Below are 7 crystals with the wurtzite structure. Their minimum direct gap, volume per atom, lattice parameter c and density were calculated using PBEsol+U as implemented in VASP.

| crystal | minimum direct gap (eV) | volume per atom (Å³) | c (Å) | density (g/cm³) |
|---|---|---|---|---|
| ZnO | 1.47 | 11.17 | 5.12 | 6.049 |
| MgO | 3.37 | 11.83 | 5.01 | 2.829 |
| CuCl | 2.05 | 18.62 | 6.15 | 4.413 |
| LiCl | 5.83 | 20.22 | 6.17 | 1.741 |
| MgS | 3.32 | 22.51 | 6.42 | 2.079 |
| CdS | 1.08 | 24.87 | 6.72 | 4.824 |
| AgCl | 1.04 | 25.43 | 6.67 | 4.678 |

The highest density belongs to ZnO (6.049 g/cm³), the lowest density to LiCl (1.741 g/cm³). Crystals with a larger minimum direct gap tend to have a lower density. Not every pair fits. ZnO has a minimum direct gap of 1.47 eV and AgCl one of 1.04 eV, yet the density of ZnO (6.049 g/cm³) is higher than that of AgCl (4.678 g/cm³).